# A table of mean nearest-neighbour distance and formation energy for crystals that contain oxygen

Using SevenNet with SevenNet-0, the mean nearest-neighbour distance and formation energy were calculated for 13 crystals that contain oxygen, and the table below gives the values. No calculation is needed for the mean atomic mass, which is given by the formula.

| crystal | mean atomic mass (u) | mean nearest-neighbour distance (Å) | formation energy (eV/atom) |
|---|---|---|---|
| KSbO2 (R-3m) | 48.21 | 2.4819 | -1.272 |
| Ba2SrHf3O9 (P4/mmm) | 69.45 | 2.2556 | -3.415 |
| Zr2CuSbO6 (P4/mmm) | 46.37 | 2.2193 | -1.929 |
| HfTiSn2O6 (P4/mmm) | 55.98 | 2.1576 | -2.325 |
| TiGeO3 (cubic perovskite) | 33.70 | 2.1000 | -1.967 |
| MgZn2SnO4 (P-42m) | 42.22 | 2.0625 | -1.554 |
| Ca2TaAlO6 (P4/mmm) | 38.41 | 2.0551 | -3.028 |
| NaGaInCuO4 (P3m1) | 41.88 | 2.0206 | -1.339 |
| Li2NbBiO6 (R32) | 41.18 | 1.9925 | -1.841 |
| MgZrAl2O6 (Imm2) | 26.55 | 1.9261 | -2.981 |
| GeO2 (rutile) | 34.88 | 1.9002 | -1.659 |
| MgGe2O5 (Cmcm) | 31.20 | 1.8846 | -1.926 |
| TiSi3O8 (P-4m2) | 21.68 | 1.6392 | -2.886 |

As far as this table shows, the mean atomic mass cannot be told from the formation energy.